## Values of densities of states near the Fermi level in crystals of space group P4/mmm

Here are 13 crystals of space group P4/mmm with their densities of states near the Fermi level. The values were calculated with vdW-DF-C09, using SIESTA 5.4.2. For the crystal structures, a relaxation with another method, PBE, was done first. Unlike the other columns, the mean atomic mass is simply worked out from the formula and is not a computed result.

| crystal | mean atomic mass (u) | DOS within 0.2 eV of the Fermi level (states/eV per atom) |
|---|---|---|
| FeNiAu2 | 127 | 1.346 |
| NaGaTeSe | 75 | 0.722 |
| GaAgTeSe | 96 | 0.441 |
| GaInSe2 | 86 | 0.417 |
| GaHgTeSe | 119 | 0.386 |
| NbSnPb2Se6 | 110 | 0.321 |
| NbSnPb2O6 | 72 | 0.298 |
| Ba2ZrNbO6 | 55 | 0.257 |
| NbSn2BiO6 | 64 | 0.222 |
| NbSnPb2S6 | 82 | 0.205 |
| Ca2NbBiO6 | 48 | 0.140 |
| Sr2NbBiO6 | 57 | 0.124 |
| Ba2NbBiO6 | 67 | 0.112 |

There is a tendency for a higher mean atomic mass to go with a higher density of states near the Fermi level. It is a tendency, not a strict rule. The tendency does not hold for NbSnPb2Se6 and NaGaTeSe. Although NbSnPb2Se6 has a higher mean atomic mass (110 u against 75 u), its density of states near the Fermi level (0.321 states/eV per atom) is lower than that of NaGaTeSe (0.722 states/eV per atom). Among the 8 crystals that contain niobium, the density of states near the Fermi level averages 0.210 states/eV per atom, while the other crystals average 0.662 states/eV per atom. Look at Ca2NbBiO6 0.140 states/eV per atom, Sr2NbBiO6 0.124 states/eV per atom, Ba2NbBiO6 0.112 states/eV per atom, where just one element goes down the periodic table within its group. The density of states near the Fermi level decreases throughout.